**Table of elastic constant C12, Young's modulus and volume per atom for crystals with the zinc-blende structure**

Listed below are 6 crystals with the zinc-blende structure. For each, the elastic constant C12, Young's modulus and volume per atom were obtained by calculation with LDA in CP2K 2026.2.

| crystal | C12 (GPa) | Young's modulus (GPa) | volume per atom (Å³) |
|---|---|---|---|
| ZnSe | 58.5 | 81.85 | 21.822 |
| BSb | 61.8 | 218.03 | 17.451 |
| CuSe | 83.0 | 33.12 | 19.468 |
| SnC | 99.1 | 254.18 | 15.236 |
| CdO | 110.2 | 42.78 | 15.850 |
| BN | 180.7 | 905.41 | 5.750 |

Crystals with a higher elastic constant C12 tend to have a smaller volume per atom. A counterexample is provided by CuSe and BSb. The elastic constant C12 is 83.0 GPa for CuSe and 61.8 GPa for BSb, so that of CuSe is higher. The volume per atom is 19.468 Å³ for CuSe and 17.451 Å³ for BSb, so that of CuSe is larger. The volume per atom ranges from 5.750 Å³ for BN to 21.822 Å³ for ZnSe. Measured volumes are usually a little larger than those from LDA, and measured densities accordingly a little lower.